## Films that contain silicon: density of states near the Fermi level and work function

In the table below, 12 films that contain silicon are listed together with their density of states near the Fermi level and work function, which were calculated with r2SCAN+rVV10 using VASP 6.6.1. Relaxation of the crystal structures had been carried out with r2SCAN in advance.

| crystal | crystal structure | film | DOS within 0.2 eV of the Fermi level (states/eV per atom) | work function (eV) |
|---|---|---|---|---|
| TiIrSi2(001) | P2_1/m | 6.0 Å | 0.772 | 5.0 |
| TiSi(010) | Cmmm | 8.2 Å | 0.751 | 3.6 |
| NbSi2(0001) | P6_222 | 11.0 Å | 0.712 | 4.1 |
| FeSi2(110) | fluorite | 7.6 Å | 0.667 | 4.9 |
| TaWSi(010) | Ima2 | 12.0 Å | 0.648 | 4.0 |
| NiIrSiGe(110) | Pmm2 | 4.5 Å | 0.584 | 5.0 |
| TiPdSi2(010) | P2_1/m | 7.0 Å | 0.563 | 4.6 |
| MoSiGe(010) | Fdd2 | 6.6 Å | 0.527 | 4.3 |
| HfSi(100) | Pnma | 13.7 Å | 0.453 | 2.8 |
| TiCoSi4(010) | Amm2 | 6.9 Å | 0.380 | 4.7 |
| FeSi(110) | CsCl type | 9.7 Å | 0.362 | 5.0 |
| NiSi(010) | Pmmn | 14.6 Å | 0.304 | 5.0 |

The work function and the density of states near the Fermi level do not appear to be related in any clear way here.